Using VASP 6.6.1 and the r2SCAN method, we computed the transverse speed of sound, mean nearest-neighbour distance and longitudinal speed of sound for 14 crystals with the fluorite structure, and the table gathers them in one place.

| crystal | transverse speed of sound (km/s) | mean nearest-neighbour distance (Å) | longitudinal speed of sound (km/s) |
|---|---|---|---|
| SrI2 | 1.26 | 3.4831 | 2.747 |
| SrBr2 | 1.66 | 3.2081 | 3.386 |
| BaCl2 | 1.93 | 3.1928 | 3.768 |
| SrCl2 | 2.21 | 3.0282 | 4.323 |
| PtSn2 | 1.65 | 2.8043 | 3.709 |
| IrSi2 | 1.69 | 2.4593 | 5.090 |
| LaH2 | 2.68 | 2.4513 | 4.698 |
| CoGe2 | 2.29 | 2.4235 | 5.003 |
| CaF2 | 3.75 | 2.3605 | 6.862 |
| NiCu2 | 0.67 | 2.3431 | 4.237 |
| CdF2 | 2.36 | 2.3398 | 5.050 |
| HfO2 | 3.38 | 2.1788 | 6.374 |
| LuH2 | 2.80 | 2.1604 | 4.601 |
| ScH2 | 5.13 | 2.0660 | 8.397 |

On the whole, the longitudinal speed of sound and the mean nearest-neighbour distance move in opposite directions: where the longitudinal speed of sound is higher, the mean nearest-neighbour distance is usually smaller. Compare IrSi2 and NiCu2: the longitudinal speed of sound is higher for IrSi2 (5.090 km/s, against 4.237 km/s), while the mean nearest-neighbour distance is larger (2.4593 Å, against 2.3431 Å). Of all the crystals in the table, SrI2 has the largest mean nearest-neighbour distance, at 3.4831 Å, and ScH2 has the smallest, at 2.0660 Å. Consider SrCl2 3.0282 Å, SrBr2 3.2081 Å, SrI2 3.4831 Å. As one element is replaced by the next heavier member of its group, the mean nearest-neighbour distance increases each time.